# Table of elastic constant C13 and shear modulus for crystals of the CdI2 type

This table holds calculated values of the elastic constant C13 and shear modulus for 17 crystals of the CdI2 type. All calculations used PBEsol and were run in VASP.

| crystal | C13 (GPa) | shear modulus (GPa) |
|---|---|---|
| IrRu2 | 166.0 | 236.2 |
| PtRu2 | 159.9 | 171.6 |
| Ta2C | 152.7 | 148.3 |
| Cu2Ir | 137.1 | 96.2 |
| Co2Cu | 107.0 | 94.2 |
| Ta2Nb | 159.8 | 62.4 |
| Al2Cu | 87.5 | 56.2 |
| Al2Au | 86.1 | 45.1 |
| BaSi2 | 34.3 | 39.9 |
| Ga2Cu | 68.8 | 33.5 |
| CaSi2 | 36.6 | 33.1 |
| BaGe2 | 32.5 | 30.7 |
| SrGe2 | 31.1 | 29.8 |
| Ag2O | 125.8 | 28.8 |
| Ag2F | 90.8 | 23.4 |
| NaGe2 | 15.9 | 17.1 |
| In2Cu | 51.9 | 16.5 |

The elastic constant C13 and the shear modulus broadly follow each other in this table: where one is higher, the other is mostly higher. An example that does not fit is Ag2F, whose elastic constant C13 (90.8 GPa) is higher than that of BaSi2 (34.3 GPa), although its shear modulus (23.4 GPa) is lower than that of BaSi2 (39.9 GPa). The tendency also fails for Ag2O and Al2Au. Although the elastic constant C13 of Ag2O (125.8 GPa) is higher than that of Al2Au (86.1 GPa), the shear modulus of Ag2O (28.8 GPa) is lower than that of Al2Au (45.1 GPa). Down one group (Al2Cu 56.2 GPa, Ga2Cu 33.5 GPa, In2Cu 16.5 GPa), the shear modulus decreases without exception.